# Point defects in crystals that contain arsenic, calculated maximum shift of a host atom and outward shift of the neighbours

Maximum shift of a host atom and outward shift of the neighbours were calculated for 13 point defects in crystals that contain arsenic with r2SCAN in VASP and are collected below.

```
crystal      crystal structure                                                      defect  max. shift of a host atom (Å)  mean outward shift of neighbours (Å)
Ga4In2SbAs5               P3m1                  As vacancy (site 1 of 5), cell of 35 atoms                          0.525                                -0.235
Ga4InAs5                   R3m                  As vacancy (site 3 of 5), cell of 29 atoms                          0.477                                -0.196
AlInAsP                    R3m  Al-on-P antisite (next to 1 Al and 3 In), cell of 32 atoms                          0.210                                 0.098
OsAs2                     Pnnm                         As-on-Os antisite, cell of 24 atoms                          0.161                                 0.112
Al3Ga5As8                   Cm           As-on-Ga antisite (site 1 of 5), cell of 32 atoms                          0.149                                 0.126
Mg4AsBr3Cl2              P-62m                         Cl-on-Br antisite, cell of 30 atoms                          0.131                                -0.082
CdPd5As                 P4/mmm                         Cd-on-As antisite, cell of 28 atoms                          0.121                                 0.120
BeSiAs2                  I-42d                         Si-on-Be antisite, cell of 32 atoms                          0.113                                 0.110
AlGaAsN                   P3m1           Al-on-Ga antisite (4-fold site), cell of 32 atoms                          0.078                                -0.069
Ag3AsS4                  P-43m                          As-on-S antisite, cell of 32 atoms                          0.073                                -0.071
AlIn2As3                  P3m1           As-on-In antisite (site 2 of 2), cell of 24 atoms                          0.066                                 0.003
Rh2As             antifluorite                         Rh-on-As antisite, cell of 24 atoms                          0.064                                 0.064
LiMgAs            half-Heusler                         Mg-on-Li antisite, cell of 24 atoms                          0.056                                -0.010
```

Of all entries, the As vacancy in Ga4In2SbAs5 has the largest maximum shift of a host atom and the Mg-on-Li antisite in LiMgAs the smallest (0.525 Å and 0.056 Å). Checked maximum shift of a host atom against outward shift of the neighbours: no clear connection in these data. Crystals that contain indium: 4, mean maximum shift of a host atom 0.320 Å. All others: mean 0.105 Å.